Listed below are the distance to the site's neighbours and change in volume per atom of 15 selenium-doped crystals, as obtained from calculations at the PBEsol level with VASP 6.6.1.

```
crystal,crystal structure,defect,mean distance to neighbours (Å),change in volume (%)
K3As,P6_3/mmc,"Se-doped, cell of 24 atoms",3.6287,1.38
K2S,antifluorite,"Se-doped, cell of 24 atoms",3.2487,1.42
In3SbP2,P3m1,"Se-doped, cell of 24 atoms",2.7404,-0.59
In2SbP,R3m,"Se-doped, cell of 28 atoms",2.7350,-0.66
Cs3Sb2Cl9,P321,"Se-doped, cell of 28 atoms",2.6514,-0.40
Al2AsP,R3m,"Se-doped, cell of 32 atoms",2.5401,0.38
Ba2In2O5,Ima2,"Se-doped, cell of 36 atoms",2.5175,4.22
PbTiO3,P4mm,"Se-doped, cell of 30 atoms",2.5044,1.11
B3BiSbAs,P3m1,"Se-doped, cell of 24 atoms",2.2628,1.02
AlBAs2,I2_12_12_1,"Se-doped, cell of 32 atoms",2.2436,-0.11
AlB2Sb2As,P3m1,"Se-doped, cell of 24 atoms",2.2394,-1.34
Ag3PS4,Pmn2_1,"Se-doped, cell of 32 atoms",2.2237,0.07
Al2O3,R-3c,"Se-doped, cell of 40 atoms",2.1981,2.73
BAs,zinc blende,"Se-doped, cell of 32 atoms",2.1088,0.14
Be5SO4,R3m,"Se-doped, cell of 40 atoms",2.0474,1.24
```

No clear relation between distance to the site's neighbours and change in volume per atom is apparent in this table. Taking separately the 4 crystals that contain boron, one finds a mean distance to the site's neighbours of 2.2136 Å for them and of 2.6396 Å for the rest.